Crystals of space group P6/mmm compared by elastic constant C33, shear modulus and elastic constant C44

Here are 18 crystals of space group P6/mmm, each with its elastic constant C33, shear modulus and elastic constant C44 as calculated by PET-OMat-S. The calculations were run in UPET.

```
crystal,C33 (GPa),shear modulus (GPa),C44 (GPa)
Co6MoSi6,496,136,133.1
PrMn3C2,292,94,124.3
TiFe6Si6,372,90,113.8
ZrFe6Si6,386,91,105.1
HfFe6Si6,387,87,104.3
ZrAg3B2,213,54,90.9
LaTiAl4,99,48,63.4
TbYGa4,75,50,57.2
LaFe5,167,44,52.1
CaMnCo10,265,53,48.5
CaHfPd10,243,52,42.5
EuCo3Ag2,189,47,40.8
YMg3Si2,128,33,40.7
CeCo3Ag2,212,46,37.6
In2Ni3Au,178,36,31.9
TbYZn4,88,33,26.1
Ta,472,38,4.7
LiCu2,186,18,2.8
```

As a rule of thumb, the shear modulus follows the elastic constant C44 here. A crystal whose elastic constant C44 is higher mostly has a shear modulus that is higher. One exception is LaTiAl4. Its elastic constant C44 of 63.4 GPa is higher than the 48.5 GPa of CaMnCo10, but its shear modulus, at 48 GPa, is lower than that of CaMnCo10, at 53 GPa. The highest elastic constant C44 belongs to Co6MoSi6 (133.1 GPa), while LiCu2 has the lowest (2.8 GPa). In the series TiFe6Si6 113.8 GPa, ZrFe6Si6 105.1 GPa, HfFe6Si6 104.3 GPa, only one element changes, moving down a group of the periodic table, and the elastic constant C44 falls at every step. If we separate the 5 crystals that contain silicon from the rest, the mean elastic constant C44 comes to 99.4 GPa for that group and 47.9 GPa for the others.